**Computed minimum direct gap and electron affinity for films that contain selenium**

The values in the table below are the minimum direct gap and electron affinity of 12 films that contain selenium, calculated with PBE0@PBE using GPAW. The geometries come from an earlier relaxation with PBE, not from these calculations.

```
crystal,crystal structure,film,minimum direct gap (eV),electron affinity (eV)
SnPbSeS(11-20),R3m,6.4 Å,1.833,3.53
SnPbTeSe(11-20),R3m,8.9 Å,1.963,3.35
PbSe(001),rock salt,12.4 Å,2.026,3.12
Pb2SeS(110),P4/mmm,6.1 Å,2.672,2.51
SnPb2SeS2(010),Cm,4.3 Å,2.882,2.74
Zn2TeSe(11-20),R3m,8.4 Å,3.199,3.20
Zn3CdSe2S2(11-20),P3m1,10.0 Å,3.313,3.46
Zn2SeS(010),Pmc2_1,20.5 Å,3.323,3.50
CdPbSeS(11-20),R3m,4.2 Å,3.439,2.83
SiSe2(110),I-42d,6.0 Å,3.521,3.69
ZnCdSe2(11-20),P3m1,4.2 Å,3.958,3.10
MgZnSeS(11-20),P3m1,8.1 Å,4.303,2.96
```

The largest electron affinity belongs to SiSe2(110) and the smallest electron affinity belongs to Pb2SeS(110), with values of 3.69 eV and 2.51 eV. Sorting the table by electron affinity does not bring the minimum direct gap into any recognisable order. PbSe(001) and ZnCdSe2(11-20) have nearly the same electron affinity, 3.12 eV and 3.10 eV, yet their minimum direct gaps differ clearly, at 2.026 eV and 3.958 eV.